## Crystals of space group Pm that contain nitrogen, computed lattice parameter b and volume per atom

The table below lists the lattice parameter b and volume per atom of 14 crystals of space group Pm that contain nitrogen, calculated with PET-OMat-S+D3(BJ) in UPET 0.3.1. Unlike the other columns, the mean atomic mass is not obtained from the calculations but from the composition.

| crystal | mean atomic mass (u) | b (Å) | volume per atom (Å³) |
|---|---|---|---|
| Hf5GeN8 | 76.94 | 3.48 | 15.2 |
| AlIn3N4 | 53.43 | 3.42 | 14.3 |
| HfGeSn4N8 | 59.86 | 3.40 | 15.9 |
| Y3Al3InSbN8 | 43.52 | 3.36 | 13.9 |
| Ta3Al3N8 | 52.56 | 3.33 | 13.2 |
| Nb3Al3N8 | 33.69 | 3.33 | 13.5 |
| YAlGa2N4 | 38.92 | 3.31 | 12.7 |
| Zr3HfSi2N8 | 44.31 | 3.27 | 14.3 |
| Ge3Sn3N8 | 49.01 | 3.25 | 14.3 |
| V3Al3N8 | 24.70 | 3.19 | 11.7 |
| Y2Al3B3N8 | 25.20 | 3.06 | 10.2 |
| HfSi2N4 | 41.53 | 3.06 | 12.2 |
| Si2GeSn2CN8 | 35.02 | 3.05 | 11.8 |
| Si2GeN4 | 26.40 | 2.97 | 11.1 |

- The largest lattice parameter b in the table belongs to Hf5GeN8, at 3.48 Å. The smallest belongs to Si2GeN4, at 2.97 Å.
- On the whole, the lattice parameter b is larger where the volume per atom is larger, though the tendency is not strict.
- Comparing Ge3Sn3N8 with Ta3Al3N8 gives a counterexample. The volume per atom is larger for Ge3Sn3N8 (14.3 Å³ against 13.2 Å³), while the lattice parameter b is smaller (3.25 Å against 3.33 Å).
- The same departure is seen for Zr3HfSi2N8 relative to Nb3Al3N8. Although Zr3HfSi2N8 has the larger volume per atom (14.3 Å³ against 13.5 Å³ for Nb3Al3N8), its lattice parameter b, 3.27 Å, is smaller than that of Nb3Al3N8, which is 3.33 Å.
- Averaged over the 4 crystals that contain silicon, the lattice parameter b is 3.09 Å. For the others the average is 3.31 Å.